The density and volume per atom of 10 crystals of space group C2/m that contain tin were calculated with PBE in VASP 6.6.1 and are gathered in the table that follows. The column of mean atomic masses is derived from the formulas and is independent of the calculations.

| crystal | mean atomic mass (u) | density (g/cm³) | volume per atom (Å³) |
|---|---|---|---|
| MgSnO2 | 44 | 5.698 | 12.75 |
| Mg3Sn2N2 | 48 | 4.089 | 19.63 |
| SnAs2H4N2 | 33 | 4.173 | 13.29 |
| Sn | 119 | 7.145 | 27.59 |
| NbSnSe4 | 88 | 5.177 | 28.20 |
| GeSn2Te4 | 117 | 6.046 | 32.19 |
| Ge2Sn | 88 | 6.284 | 23.25 |
| Sn2P | 89 | 5.973 | 24.87 |
| Sn2H3Br | 53 | 5.080 | 17.45 |
| HfSn3Se8 | 97 | 5.288 | 30.52 |

Sorting the table by density shows the mean atomic mass changing in the same direction in most cases, if not in all. Compare Ge2Sn with HfSn3Se8. The former has the higher density, 6.284 g/cm³ against 5.288 g/cm³, but its mean atomic mass is lower, 88 u against 97 u. Since density is mean atomic mass over volume per atom, the larger volume per atom of HfSn3Se8, 30.52 Å³ compared with 23.25 Å³ in Ge2Sn, outweighs its heavier atoms and makes it the less dense crystal.